The table lists the formation energy and band gap of 10 crystals of four elements, calculated with r2SCAN in VASP.

| crystal | formation energy (eV/atom) | band gap (eV) |
|---|---|---|
| SrHf2PbO6 (P4/mmm) | -3.283 | 3.74 |
| HfSiSn2O8 (Pmmm) | -2.485 | 2.38 |
| ZrPbBi2O6 (Pmm2) | -1.814 | 1.28 |
| Ca4BiSbO (Cmcm) | -1.800 | 1.23 |
| Y4AsPSe3 (P-6m2) | -1.663 | 0.00 |
| TiTaNbC3 (P3m1) | -0.855 | 0.00 |
| HfTi2VSi8 (C222) | -0.472 | 0.00 |
| Ga2InAs2P (Imm2) | -0.435 | 0.94 |
| In4BiSbP2 (Pmm2) | -0.194 | 0.00 |
| Si3Ge3Sn2C2 (R3m) | 0.471 | 0.00 |

On the whole, the band gap is smaller where the formation energy is higher. Ga2InAs2P goes against this: its formation energy is higher than that of Y4AsPSe3 (-0.435 eV/atom against -1.663 eV/atom), yet its band gap is larger (0.94 eV against 0.00 eV). At 0.471 eV/atom, the formation energy of Si3Ge3Sn2C2 is the highest in the table. At -3.283 eV/atom, that of SrHf2PbO6 is the lowest.